Crystals of space group P4/mmm: maximum atomic spin moments

For 9 crystals of space group P4/mmm, maximum atomic spin moments were calculated with WC using FLEUR. The results are given below. Structures used here come from an earlier relaxation with PBEsol. Unlike the other columns, the mean atomic mass does not come from the calculations but from the formula.

| crystal | mean atomic mass (u) | max. spin moment of an atom (μB) |
|---|---|---|
| Mn5CdSe | 66.6 | 3.054 |
| Mn5CdTe | 73.5 | 3.006 |
| FePd | 81.1 | 2.934 |
| FePt | 125.5 | 2.837 |
| FeCoNi6 | 58.4 | 2.808 |
| FeCoPtMo | 101.5 | 2.618 |
| FeNi | 57.3 | 2.519 |
| LaZn2Fe | 81.4 | 2.354 |
| Al6CoPtRh4 | 69.0 | 0.176 |

Mean atomic mass and maximum atomic spin moment show no consistent connection in these data. The series FeNi 2.519 μB, FePd 2.934 μB, FePt 2.837 μB shows no steady trend in maximum atomic spin moment, although only one element changes down its group. The mean maximum atomic spin moment is 1.867 μB among the 3 crystals that contain cobalt and 2.784 μB among the rest.